**Point defects in crystals that contain oxygen: calculated change in volume per atom and distance to the site's neighbours**

For 12 point defects in crystals that contain oxygen, the change in volume per atom and distance to the site's neighbours were calculated in UPET 0.3.1 at the PET-OMat-S+D3(BJ) level and are listed below.

```
crystal    crystal structure                                                               defect  change in volume (%)  mean distance to neighbours (Å)
SnSiO4                  P2_1                                                              12.5% F                  10.5                            1.789
SiO2                   I-42d                                           Se-doped, cell of 24 atoms                   4.3                            2.242
BaSrO2                 P-6m2                                           Cl-doped, cell of 36 atoms                   2.8                            2.905
AlGa3O6                   R3                                           Sn-doped, cell of 40 atoms                   2.6                            2.074
BeO                 P4_2/mnm                                           Li-doped, cell of 32 atoms                   2.1                            1.829
ZnBe3O4                I-42m  Li-doped, +0.5% biaxial strain in the (001) plane, cell of 40 atoms                   1.9                            1.849
ScIn3O6                   R3                                           Ca-doped, cell of 40 atoms                   1.8                            2.308
ScAlIn2O6              P-6m2                                            F-doped, cell of 30 atoms                   1.7                            2.141
BaSrTi2O6               P4mm                                                              8.33% N                   0.4                            1.915
Bi2S2O                  Cmme                                           Si-doped, cell of 30 atoms                   0.1                            2.864
ZrO2                  P2_1/c                                                             12.5% Ta                  -0.4                            2.083
AsPO4                   Pnma                                           Si-doped, cell of 48 atoms                  -2.1                            1.642
```

Distance to the site's neighbours ranges from 1.642 Å for Si-doped AsPO4 up to 2.905 Å for Cl-doped BaSrO2. No clear relation between distance to the site's neighbours and change in volume per atom shows up in this table.